For 16 point defects in crystals that contain silicon, the defect formation energy, gap between filled and empty levels and maximum shift of a host atom were calculated in the unnamed code at the r2SCAN level and are listed below.

| crystal | crystal structure | defect | defect formation energy (eV) | gap between filled and empty levels (eV) | max. shift of a host atom (Å) |
|---|---|---|---|---|---|
| ZrHfSi2O8 | I-4m2 | Si vacancy (site 2 of 2), cell of 35 atoms | 16.006 | 0.08 | 0.10 |
| Si3GeO8 | P2/m | Si vacancy (site 1 of 2), cell of 47 atoms | 15.283 | 0.00 | 0.18 |
| YTaSi2O8 | I-4m2 | Si vacancy (site 1 of 2), cell of 35 atoms | 11.699 | 2.44 | 0.50 |
| CaCdSi2O6 | C2/c | O vacancy (site 1 of 3), cell of 39 atoms | 6.362 | 3.90 | 0.33 |
| ThSiO4 | I4_1/amd | O vacancy, cell of 35 atoms | 6.316 | 3.17 | 0.19 |
| In2SiGeO7 | Cm | O vacancy (site 4 of 5), cell of 32 atoms | 5.671 | 2.03 | 0.22 |
| Si2GeN4 | P1 | N vacancy (site 9 of 16), cell of 27 atoms | 4.593 | 0.00 | 0.18 |
| Si2Ge3SnN8 | Pm | N vacancy (site 4 of 8), cell of 27 atoms | 4.238 | 0.00 | 0.38 |
| Si9Ge | Cm | Si vacancy (site 9 of 9), cell of 29 atoms | 3.928 | 0.00 | 0.20 |
| SiGeSnO6 | P1 | O vacancy (site 6 of 6), cell of 26 atoms | 3.843 | 3.53 | 0.48 |
| SiGe2SnO8 | P1 | O vacancy (site 7 of 8), cell of 35 atoms | 3.643 | 3.64 | 0.49 |
| SnSiO4 | P-42_1m | Sn-on-Si antisite, cell of 24 atoms | 3.503 | 3.17 | 0.22 |
| SiGeO4 | C222_1 | Si interstitial, cell of 25 atoms | 3.135 | 2.90 | 0.83 |
| Si2Ge3Sn | P3m1 | Si vacancy (site 2 of 4), cell of 47 atoms | 2.647 | 0.00 | 2.10 |
| Si3Ge4Sn | P-43m | Si-on-Ge antisite, cell of 32 atoms | 0.049 | 0.50 | 0.03 |
| Ge2SiN4 | Cc | Si-on-Ge antisite (site 2 of 2), cell of 28 atoms | -2.603 | 3.18 | 0.09 |

At the top of the defect formation energy range sits the Si vacancy in ZrHfSi2O8 with 16.006 eV. At the bottom is the Si-on-Ge antisite in Ge2SiN4 with -2.603 eV. In this set, knowing the defect formation energy of a crystal says little about its gap between filled and empty levels. Of the crystals in the table, 10 contain oxygen. Their mean defect formation energy is 7.546 eV, compared with 2.142 eV for the remainder. Each defect is neutral, and its energy is given for atoms exchanged with the pure elements.